Table of defect formation energy, outward shift of the neighbours and maximum shift of a host atom for point defects in crystals that contain selenium

Using UPET with PET-OMat-S+D3(BJ), we computed defect formation energy, outward shift of the neighbours and maximum shift of a host atom for 10 point defects in crystals that contain selenium. The values follow.

| crystal | crystal structure | defect | defect formation energy (eV) | mean outward shift of neighbours (Å) | max. shift of a host atom (Å) |
|---|---|---|---|---|---|
| GaIn3Se3S | P3m1 | S-on-Se antisite (site 3 of 3), cell of 32 atoms | -0.26 | -0.03 | 0.0 |
| Mo2TeSeS2 | P3m1 | Te-on-S antisite (site 2 of 2), cell of 24 atoms | 1.22 | 0.10 | 0.1 |
| Ga2SeS | P6_3mc | Se-on-Ga antisite (next to 1 Ga and 3 Se), −1.5% biaxial strain in the (0001) plane, cell of 32 atoms | 2.22 | 0.23 | 1.2 |
| SnSeS | P3m1 | S-on-Sn antisite, +0.8% biaxial strain in the (0001) plane, cell of 27 atoms | 2.25 | -0.03 | 0.2 |
| Sn4Se7S | Pm | S-on-Sn antisite (site 3 of 4), cell of 24 atoms | 2.29 | -0.08 | 0.2 |
| MgCd2Te2Se | P3m1 | Te vacancy (next to 4 Cd), cell of 23 atoms | 2.38 | -0.19 | 0.9 |
| AlGa7Se5S3 | P3m1 | Se vacancy (site 1 of 5), cell of 47 atoms | 3.18 | -0.35 | 0.4 |
| Mo2SeS3 | P-3m1 | S vacancy (site 1 of 3), cell of 35 atoms | 3.42 | 0.02 | 0.1 |
| WMoSe4 | P-6m2 | Mo vacancy, +0.75% biaxial strain in the (0001) plane, cell of 23 atoms | 4.93 | -0.05 | 0.0 |
| ZrHf3Se8 | P-3m1 | Hf vacancy (site 1 of 2), cell of 35 atoms | 7.14 | -0.11 | 0.1 |

Across these crystals, the outward shift of the neighbours says little about the maximum shift of a host atom. Crystals that contain molybdenum (3 in all) average 0.1 Å in maximum shift of a host atom, against 0.4 Å for the remaining ones.

These defects carry no charge, and their energies assume atoms exchanged with the pure elements.